# Films that contain cobalt: density of states near the Fermi level and work function

Here we give the density of states near the Fermi level and work function of 15 films that contain cobalt. The values come from LDA calculations in GPAW 26.7.0. Before these calculations, all structures had been relaxed with PBE.

| crystal | crystal structure | film | DOS within 0.2 eV of the Fermi level (states/eV per atom) | work function (eV) |
|---|---|---|---|---|
| CoRh(111) | – | 8 Å, Rh at the surface | 1.568 | 5.6 |
| AlCo(11-20) | R-3m | 4.1 Å | 1.385 | 4.2 |
| Fe3CoB2(110) | Fmm2 | 5.4 Å | 0.921 | 4.4 |
| CoPd(111) | – | 8 Å, Pd at the surface | 0.942 | 5.5 |
| ZrCoH3(100) | Cmcm | 3.5 Å | 0.463 | 4.0 |
| TiFeCo2(110) | – | 8 Å, Ti at the surface | 0.865 | 4.6 |
| CoCuSi2(100) | Pmn2_1 | 12.0 Å | 0.470 | 5.0 |
| Co3Ag2Pd(11-20) | – | 8 Å, Pd at the surface | 1.254 | 4.8 |
| FeCo(11-20) | R-3m | 5.1 Å | 1.253 | 3.8 |
| CaCo2As2(100) | I4/mmm | 8.0 Å | 0.673 | 4.5 |
| FeCoN(100) | Pmn2_1 | 4.2 Å | 1.252 | 4.3 |
| CoSbS(100) | Pmn2_1 | 9.1 Å | 0.735 | 5.1 |
| FeCoPt(0001) | – | 12 Å, Pt at the surface | 0.862 | 5.5 |
| FeCoPd(0001) | – | 12 Å, Pd at the surface | 0.923 | 5.3 |
| Co3Ag2Rh(11-20) | – | 8 Å, Rh at the surface | 1.386 | 4.8 |

CoRh(111) has the highest density of states near the Fermi level in the table, 1.568 states/eV per atom. ZrCoH3(100) has the lowest, 0.463 states/eV per atom. Knowing the work function of a crystal here does not tell us much about its density of states near the Fermi level.